### Band gaps of crystals of space group R3 that contain nitrogen: calculated values

The band gaps of 9 crystals of space group R3 that contain nitrogen have been calculated with PBE, using CP2K 2026.2. The results are collected in the following table. Prior to these calculations, all structures were relaxed with PBEsol. The mean atomic mass is included for reference and follows from the formula rather than from the calculations.

```json
[
  {"crystal": "Ti3Si3N8", "band gap (eV)": 1.66, "mean atomic mass (u)": 24.3},
  {"crystal": "Zr3Hf3C2N2", "band gap (eV)": 0.00, "mean atomic mass (u)": 86.1},
  {"crystal": "Zr3Si3N8", "band gap (eV)": 2.48, "mean atomic mass (u)": 33.6},
  {"crystal": "B6PN5", "band gap (eV)": 3.69, "mean atomic mass (u)": 13.8},
  {"crystal": "Hf3Ge3N8", "band gap (eV)": 1.31, "mean atomic mass (u)": 61.8},
  {"crystal": "Hf3Si3N8", "band gap (eV)": 2.84, "mean atomic mass (u)": 52.3},
  {"crystal": "W2MoN3", "band gap (eV)": 0.00, "mean atomic mass (u)": 84.3},
  {"crystal": "Ge3Sn3N8", "band gap (eV)": 0.80, "mean atomic mass (u)": 49.0},
  {"crystal": "Zr3Ge3N8", "band gap (eV)": 2.27, "mean atomic mass (u)": 43.1}
]
```

A tendency is seen for the mean atomic mass to fall as the band gap rises: a larger band gap mostly goes with a lower mean atomic mass. An exception is found in Hf3Si3N8 and Ti3Si3N8: the band gap of Hf3Si3N8 is larger (2.84 eV against 1.66 eV), yet its mean atomic mass is higher (52.3 u against 24.3 u). The band gap is seen to rise at every step of the series Ti3Si3N8 1.66 eV, Zr3Si3N8 2.48 eV, Hf3Si3N8 2.84 eV, in which a single element is replaced by the next one down its group.